The density, longitudinal speed of sound and shear modulus of crystals of four elements

UPET 0.3.1 was used with PET-OMat-S to calculate the density, longitudinal speed of sound and shear modulus of 15 crystals of four elements. The table gives the results.

| crystal | structure | density (g/cm³) | longitudinal speed of sound (km/s) | shear modulus (GPa) |
|---|---|---|---|---|
| Ta3Nb3PN5 | C2 | 10.7 | 6.889 | 167.95 |
| GaBPN | P3m1 | 4.3 | 8.324 | 113.25 |
| V2Mo8Si3Ge3 | C2 | 8.4 | 6.536 | 106.69 |
| AlBAsN | R3m | 4.1 | 8.090 | 96.73 |
| YAlIn2N4 | C2/m | 6.7 | 6.417 | 87.49 |
| Co2Ni3Pd2Pt | Pmm2 | 11.5 | 4.973 | 84.24 |
| CuAuPtRu | Pmm2 | 15.5 | 4.058 | 54.64 |
| TiTa8NbMo2 | P-1 | 13.9 | 4.215 | 46.15 |
| HfNiPd2Si4 | Pm | 7.7 | 4.976 | 42.00 |
| HfWSiC | R3m | 11.7 | 4.510 | 36.70 |
| Co2NiPd2Si10 | Immm | 5.2 | 5.954 | 32.50 |
| Mg3Zn3Se4S2 | Pmn2_1 | 3.7 | 4.680 | 21.74 |
| TaPb2BiS6 | C2/m | 6.5 | 3.572 | 18.41 |
| CoCu2SnTe4 | C2 | 6.0 | 3.261 | 16.03 |
| LiAgPbN2 | P-4m2 | 7.4 | 3.485 | 15.43 |

The longitudinal speed of sound is highest for GaBPN and lowest for CoCu2SnTe4. The values are 8.324 km/s and 3.261 km/s. Where the longitudinal speed of sound is higher, the shear modulus is mostly higher too.

Co2NiPd2Si10 and CuAuPtRu break the tendency. With 5.954 km/s, the longitudinal speed of sound of Co2NiPd2Si10 is higher than the 4.058 km/s of CuAuPtRu. Its shear modulus, 32.50 GPa, is lower than the 54.64 GPa of CuAuPtRu. Averaged over the 5 crystals that contain nitrogen, the longitudinal speed of sound is 6.641 km/s. Averaged over the others, it is 4.673 km/s.